This table gathers the change in volume per atom, maximum gap near the Fermi level and distance to the site's neighbours of 14 point defects in crystals that contain phosphorus, all computed at the r2SCAN level with VASP 6.6.1.

| crystal | crystal structure | defect | change in volume (%) | max. gap near the Fermi level (eV) | mean distance to neighbours (Å) |
|---|---|---|---|---|---|
| Na3P | P6_3/mmc | Te-doped, cell of 24 atoms | 6.25 | 0.75 | 3.2398 |
| GaIn4P5 | Imm2 | 10% Se | 2.75 | 0.94 | 2.7226 |
| Ga2In2AsP3 | Cmm2 | Te-doped, cell of 32 atoms | 2.40 | 0.92 | 2.7697 |
| AlIn5As2P4 | P3m1 | Te-doped, cell of 48 atoms | 1.65 | 1.00 | 2.8560 |
| Al3InP4 | P-4m2 | Pb-doped, cell of 32 atoms | 1.24 | 1.06 | 2.6818 |
| Al2Ga4As3P3 | P3m1 | Ge-doped, cell of 36 atoms | 0.71 | 1.17 | 2.4359 |
| Al3GaAs2P2 | Pm | 12.5% Si | 0.13 | 1.34 | 2.4177 |
| AlGaAsP | P3m1 | Si-doped, cell of 36 atoms | 0.03 | 1.32 | 2.4034 |
| In5As2P3 | Cm | 25% Si | -0.32 | 0.49 | 2.5831 |
| YAlAsP | Pmm2 | 10% Si | -0.85 | 0.72 | 2.3476 |
| In3AsP2 | Cm | 5.56% Ru | -1.65 | 0.39 | 2.3116 |
| PtP2 | Pa-3 | Co-doped, cell of 24 atoms | -1.94 | 1.18 | 2.2803 |
| AlInSbP | R3m | 14.3% Be | -2.08 | 0.55 | 2.3875 |
| Al6P5N | P31m | O-doped, cell of 36 atoms | -2.12 | 1.48 | 2.1789 |

A larger change in volume per atom usually goes along with a larger distance to the site's neighbours, although the pattern is not strict. The trend fails for GaIn4P5 with 10% Se against Te-doped AlIn5As2P4: GaIn4P5 with 10% Se leads in change in volume per atom (2.75 % against 1.65 %), but its distance to the site's neighbours is smaller (2.7226 Å against 2.8560 Å).